For 13 crystals of space group I4/mmm we calculated the density and volume per atom with EAM, using LAMMPS, and the results are collected in the following table. Unlike the other columns, the mean atomic mass is not calculated here but taken from the formula.

| crystal | mean atomic mass (u) | density (g/cm³) | volume per atom (Å³) |
|---|---|---|---|
| AuPt2 | 195.7 | 20.6 | 15.771 |
| Pt3Mo | 170.3 | 18.4 | 15.352 |
| Ta2W | 181.9 | 17.6 | 17.172 |
| W5Mo2 | 158.7 | 16.6 | 15.879 |
| W3Mo2 | 148.7 | 15.6 | 15.826 |
| Ta2Mo | 152.6 | 14.8 | 17.140 |
| Cu2Au | 108.0 | 13.3 | 13.450 |
| Ag2Au | 137.6 | 13.3 | 17.215 |
| Co2Pd | 74.8 | 9.9 | 12.559 |
| Cu4Ag3 | 82.5 | 9.4 | 14.504 |
| FeCo2Pd | 70.0 | 9.4 | 12.341 |
| Cu | 63.5 | 8.9 | 11.822 |
| FeCo2Ni2 | 58.2 | 8.7 | 11.119 |

Of the crystals in the table, Ag2Au has the largest volume per atom, at 17.215 Å³, and FeCo2Ni2 has the smallest volume per atom, at 11.119 Å³. On the whole, the mean atomic mass goes up with the volume per atom: where the volume per atom is larger, the mean atomic mass tends to be higher too. Ag2Au and AuPt2 go against this. Although Ag2Au has the larger volume per atom of the two, 17.215 Å³ against 15.771 Å³, its mean atomic mass is lower, 137.6 u against 195.7 u. The 3 crystals that contain cobalt have a mean volume per atom of 12.006 Å³, the others one of 15.413 Å³.